**Computed formation energies across crystals of space group P6_3/m**

For 6 crystals of space group P6_3/m, the formation energies were calculated with PBE using SIESTA, and the results are given below. The mean atomic mass requires no calculation beyond the formula itself.

| crystal | formation energy (eV/atom) | mean atomic mass (u) |
|---|---|---|
| LaCl3 | -2.58 | 61.31 |
| Sr3CrN3 | -1.08 | 50.98 |
| Sn3N4 | 0.31 | 58.88 |
| InMo3Te3 | -0.23 | 112.21 |
| Si3N4 | -1.17 | 20.04 |
| Ge3N4 | -0.04 | 39.13 |

In this table, formation energy and mean atomic mass show no clear relation. The highest formation energy in the table belongs to Sn3N4 (0.31 eV/atom), the lowest to LaCl3 (-2.58 eV/atom).